We calculated formation energy, volume per atom and density for 7 crystals of space group P-6 with PBEsol, using Quantum ESPRESSO, and put the results in the table below. Just to be clear, the mean atomic mass comes from the formula, not from the calculations.

```
crystal      formation energy (eV/atom)  volume per atom (Å³)  density (g/cm³)  mean atomic mass (u)
Al3As8P3                           0.14                 24.85              3.7                 55.23
Ta3Al3As8                          0.10                 23.66              6.1                 87.37
Nb3Al3As8                          0.04                 23.05              4.9                 68.50
V3Al3As8                           0.09                 22.53              4.4                 59.51
Hf3Rh3Si2Ge                       -1.05                 15.59             11.5                108.11
Ni3Pd3Si2Ge                       -0.63                 12.60              9.1                 69.35
TiTa2N3                           -1.49                 10.87             11.5                 75.30
```

Density increases step by step as one element moves down its group: V3Al3As8 4.4 g/cm³, Nb3Al3As8 4.9 g/cm³, Ta3Al3As8 6.1 g/cm³. Formation energy and density mostly pull in opposite directions in this table.

One exception is Ta3Al3As8 against Nb3Al3As8: Ta3Al3As8 has the higher formation energy (0.10 eV/atom versus 0.04 eV/atom), but its density is higher, 6.1 g/cm³ versus 4.9 g/cm³. Averaged over the 4 crystals that contain aluminium, density comes to 4.8 g/cm³. For all the others it's 10.7 g/cm³.